Each row holds one of 9 sheets that contain germanium. The columns give minimum direct gap and electron affinity. The values come from calculations with HSE06@PBE in GPAW 26.7.0. The structures used here come from an earlier relaxation with r2SCAN+rVV10.

| crystal | form | minimum direct gap (eV) | electron affinity (eV) |
|---|---|---|---|
| GeSnS3 | single layer | 2.69 | 3.402 |
| GeO | 5 layers | 2.03 | 3.592 |
| GeSnSeS | 2 layers | 1.62 | 3.695 |
| GeSnBi4Te8 | single layer | 1.37 | 4.065 |
| Ge2TeSe | 2 layers | 1.19 | 3.276 |
| GeBiSbTe4 | 2 layers | 0.91 | 4.016 |
| Ge2Sb2S5 | 2 layers | 0.81 | 4.731 |
| GeSnSb4Te8 | 2 layers | 0.69 | 4.044 |
| Ge2Sb2Se5 | 2 layers | 0.55 | 4.550 |

The table shows a tendency. As the minimum direct gap grows, the electron affinity mostly falls. One exception is GeO. Its minimum direct gap of 2.03 eV exceeds the 1.19 eV of Ge2TeSe. Its electron affinity, 3.592 eV, is nevertheless larger than the 3.276 eV of Ge2TeSe. Crystals that contain antimony number 4. Their minimum direct gap averages 0.74 eV. The rest average 1.78 eV. The minimum direct gap ranges from 0.55 eV for Ge2Sb2Se5 to 2.69 eV for GeSnS3.